I calculated the minimum direct gap, formation energy and lattice parameter a of 6 crystals with the cubic perovskite structure with r2SCAN+D3(BJ) in GPAW, and the table below lists the results. The mean atomic mass is fixed by the formula, so it is not part of the calculated results.

| crystal | mean atomic mass (u) | minimum direct gap (eV) | formation energy (eV/atom) | a (Å) |
|---|---|---|---|---|
| KGeI3 | 98.49 | 0.42 | -1.0155 | 5.866 |
| RbGeI3 | 107.76 | 0.47 | -1.0715 | 5.886 |
| CsGeI3 | 117.25 | 0.54 | -1.1375 | 5.919 |
| CsMgF3 | 42.84 | 8.06 | -3.4892 | 4.183 |
| RbMgF3 | 33.35 | 8.56 | -3.5758 | 4.047 |
| KMgF3 | 24.08 | 8.72 | -3.6089 | 3.965 |

Here the lattice parameter a follows the mean atomic mass without exception: both give the same order of crystals. I split the table: the 3 crystals that contain germanium average 5.890 Å in lattice parameter a, the remaining ones 4.065 Å. Of all rows, CsGeI3 shows the largest lattice parameter a, at 5.919 Å. The smallest lattice parameter a belongs to KMgF3, at 3.965 Å.